Here are 18 crystals that contain antimony with their minimum direct gaps. The values were calculated with r2SCAN, using VASP 6.6.1. The structures were not relaxed with the same method. That step had been done with PBE beforehand. Unlike the other columns, the mean atomic mass is simply worked out from the formula and is not a computed result.

\begin{tabular}{lrr}
\hline
crystal & mean atomic mass (u) & minimum direct gap (eV) \\
\hline
Li4NbSbO6 (C2) & 28.2 & 2.611 \\
NaSbO3 (R-3) & 38.5 & 3.343 \\
Li2TaSbO6 (R3) & 41.3 & 3.666 \\
NbSbO5 (Cc) & 42.1 & 2.547 \\
Ca6SbPCl6 (P4/mmm) & 43.3 & 2.117 \\
B2SbP (P3m1) & 43.6 & 1.316 \\
NaNbSb2O6 (P4mm) & 45.5 & 1.509 \\
AlGa3Sb2P6 (P1) & 55.5 & 0.794 \\
AlGaSbP (R3m) & 62.4 & 0.712 \\
CaMg2Sb2 (P-3m1) & 66.4 & 1.912 \\
NaSbSe2 (P2/c) & 75.7 & 0.916 \\
Al4InSb5 (R3m) & 83.2 & 1.113 \\
Nb2MnCoSb2 (R3m) & 90.5 & 0.439 \\
CoSb3 (Im-3) & 106.1 & 0.373 \\
AlIn3Sb4 (R3m) & 107.3 & 0.210 \\
RbBa4Sb3O (I4/mcm) & 112.9 & 1.280 \\
CdSb (Pbca) & 117.1 & 0.513 \\
BiSbTe3 (Cc) & 142.7 & 0.736 \\
\hline
\end{tabular}

The minimum direct gap ranges from 0.210 eV for AlIn3Sb4 up to 3.666 eV for Li2TaSbO6. On the whole, the mean atomic mass goes down as the minimum direct gap goes up: where the minimum direct gap is larger, the mean atomic mass is mostly lower.

The tendency does not hold for RbBa4Sb3O and AlGaSbP. Although RbBa4Sb3O has a larger minimum direct gap (1.280 eV against 0.712 eV), its mean atomic mass (112.9 u) is higher than that of AlGaSbP (62.4 u). If you separate out the 6 crystals that contain oxygen, their mean minimum direct gap is 2.493 eV, compared with 0.929 eV for the rest.